### Calculated distance to the site's neighbours and change in volume per atom of point defects in crystals that contain selenium

The data set covers 9 point defects in crystals that contain selenium. Their distance to the site's neighbours and change in volume per atom are computed values, from PBE+D3(BJ) calculations run in VASP.

```
crystal	crystal structure	defect	mean distance to neighbours (Å)	change in volume (%)
SnSeS	P3m1	25% Sb	2.756	0.53
HfSeS	P3m1	8.33% As	2.650	-1.28
WMoSe4	P-3m1	25% Sb	2.818	2.58
Mo4Se5S3	P3m1	As-doped, cell of 36 atoms	2.550	-0.28
ZrHfSe4	P-3m1	Nb-doped, cell of 24 atoms	2.628	-2.20
Bi6TeSe5	P3m1	Cl-doped, cell of 36 atoms	2.947	0.64
Sb4Te3Se3	P-1	As-doped, cell of 30 atoms	2.761	-0.88
Sb2Te2Se	R-3m	Bi-doped, −0.8% biaxial strain in the (0001) plane, cell of 35 atoms	3.072	0.46
Hf2TiSe3S3	P3m1	16.7% P	2.609	-1.56
```

As a rule, though not without exception, a larger change in volume per atom is accompanied by a larger distance to the site's neighbours in this set. WMoSe4 with 25% Sb and Bi-doped Sb2Te2Se go against this tendency. The change in volume per atom of WMoSe4 with 25% Sb is larger (2.58 % compared with 0.46 %), but its distance to the site's neighbours, at 2.818 Å, is smaller than the 3.072 Å of Bi-doped Sb2Te2Se. Of the crystals listed, Nb-doped ZrHfSe4 has the smallest change in volume per atom (−2.20 %) and WMoSe4 with 25% Sb the largest (2.58 %).